Results for crystals of space group P1 that contain phosphorus: lattice parameter b and shear modulus

This table collects 11 crystals of space group P1 that contain phosphorus. Their lattice parameter b and shear modulus were calculated with SevenNet 0.13.0 at the SevenNet-0 level.

| crystal | b (Å) | shear modulus (GPa) |
|---|---|---|
| Nb4As3P | 6.91 | 50.6 |
| Be2SiGeAs2P2 | 7.46 | 23.2 |
| Al3GaIn2P2N4 | 6.03 | 38.5 |
| AlIn3Bi2P2 | 8.54 | 12.0 |
| Al4B4Sb2As5P | 7.16 | 30.8 |
| Al4B4Sb2AsP5 | 7.01 | 31.9 |
| Zn4Sn4Sb2AsP5 | 7.20 | 17.7 |
| Al10GaInP6N6 | 6.72 | 36.1 |
| Ga5InAs5P | 7.07 | 25.5 |
| Al2In4SbAs4P | 7.39 | 20.1 |
| Ga3In3As5P | 7.25 | 22.3 |

- Looking at lattice parameter b and shear modulus side by side, most crystals with a larger lattice parameter b show a lower shear modulus.
- One exception is Be2SiGeAs2P2. Its lattice parameter b is larger than that of Zn4Sn4Sb2AsP5 (7.46 Å against 7.20 Å), yet its shear modulus is higher (23.2 GPa against 17.7 GPa).
- Among the crystals in the table, AlIn3Bi2P2 has the largest lattice parameter b at 8.54 Å, and Al3GaIn2P2N4 has the smallest at 6.03 Å.
- If you split the table, the 4 crystals that contain gallium come to a mean lattice parameter b of 6.77 Å, compared with 7.38 Å for the rest.
- Although Nb4As3P and Al4B4Sb2AsP5 match closely in lattice parameter b, at 6.91 Å and 7.01 Å, they differ clearly in shear modulus, at 50.6 GPa and 31.9 GPa.